## Computed lattice parameter a and formation energy of crystals of space group I4/mmm

I calculated lattice parameter a and formation energy for 8 crystals of space group I4/mmm with r2SCAN+rVV10, using the unnamed code. The results are collected in the table below.

```
crystal    a (Å)  formation energy (eV/atom)
NbNi2Si2  3.5772                      -0.613
AlCuPt2   3.9878                      -0.748
AlCuPd2   4.0092                      -0.642
ZrNi2Si2  3.7408                      -0.860
TaNi2Si2  3.5653                      -0.526
NbF4      4.0686                      -3.197
HfNi2Si2  3.7129                      -0.789
YC2       3.6617                      -0.441
```

The formation energy and the lattice parameter a tend to move in opposite directions: a higher formation energy usually comes with a smaller lattice parameter a. An exception is AlCuPd2: its formation energy (-0.642 eV/atom) is higher than that of ZrNi2Si2 (-0.860 eV/atom), yet its lattice parameter a (4.0092 Å) is larger than that of ZrNi2Si2 (3.7408 Å).